# Calculated band gaps of crystals of space group P4mm

Using SCAN as implemented in GPAW 26.7.0, the band gaps were computed for 8 crystals of space group P4mm. The table summarizes these values. All structures had first been relaxed using rev-vdW-DF2, and these calculations start from the relaxed geometries. The mean atomic mass is derived from the composition given by the formula, not from any calculation.

```
crystal     mean atomic mass (u)  band gap (eV)
Au2Rh2TeC                 123.23            0.0
GaAuO2                     74.67            0.0
CuSn2SbBr8                 88.50            0.5
GeSnO2                     55.83            0.9
BaSnO2                     72.01            1.1
SrSnO2                     59.58            1.3
CaSnO2                     47.70            1.8
CuSn2SbF8                  47.89            1.9
```

Crystals with a larger band gap tend to have a lower mean atomic mass, although the relation is not strict. A case that does not fit is that of CuSn2SbBr8 and GaAuO2. The band gap is 0.5 eV for CuSn2SbBr8 and 0.0 eV for GaAuO2, and the mean atomic mass is 88.50 u and 74.67 u, so the crystal with the larger band gap here has the higher mean atomic mass. The series CaSnO2 1.8 eV, SrSnO2 1.3 eV, BaSnO2 1.1 eV differs only in one element, taken from successive rows of the same group, and its band gap decreases throughout.